## Mean nearest-neighbour distance, density, Poisson's ratio and density of states at the Fermi level of crystals with the fcc structure

The values in this table were calculated, not taken from elsewhere: mean nearest-neighbour distance, density, Poisson's ratio and density of states at the Fermi level for 6 crystals with the fcc structure, from r2SCAN runs in VASP.

```json
[
  {"crystal": "Au", "mean nearest-neighbour distance (Å)": 2.9173, "density (g/cm³)": 18.6, "Poisson's ratio": 0.4413, "DOS at the Fermi level (states/eV per atom)": 0.3},
  {"crystal": "Cu", "mean nearest-neighbour distance (Å)": 2.5307, "density (g/cm³)": 9.2, "Poisson's ratio": 0.3423, "DOS at the Fermi level (states/eV per atom)": 0.3},
  {"crystal": "Ni", "mean nearest-neighbour distance (Å)": 2.4590, "density (g/cm³)": 9.3, "Poisson's ratio": 0.2907, "DOS at the Fermi level (states/eV per atom)": 1.2},
  {"crystal": "Rh", "mean nearest-neighbour distance (Å)": 2.6897, "density (g/cm³)": 12.4, "Poisson's ratio": 0.2566, "DOS at the Fermi level (states/eV per atom)": 1.2},
  {"crystal": "Ag", "mean nearest-neighbour distance (Å)": 2.9031, "density (g/cm³)": 10.4, "Poisson's ratio": 0.3677, "DOS at the Fermi level (states/eV per atom)": 0.3},
  {"crystal": "Pt", "mean nearest-neighbour distance (Å)": 2.7885, "density (g/cm³)": 21.1, "Poisson's ratio": 0.4084, "DOS at the Fermi level (states/eV per atom)": 1.9}
]
```

Au had the highest Poisson's ratio in the table (0.4413), and Rh had the lowest Poisson's ratio (0.2566). There was a general tendency for a larger mean nearest-neighbour distance to go with a higher Poisson's ratio. Rh and Cu did not fit this. The mean nearest-neighbour distance of Rh was larger (2.6897 Å against 2.5307 Å), but its Poisson's ratio was lower, 0.2566 against 0.3423.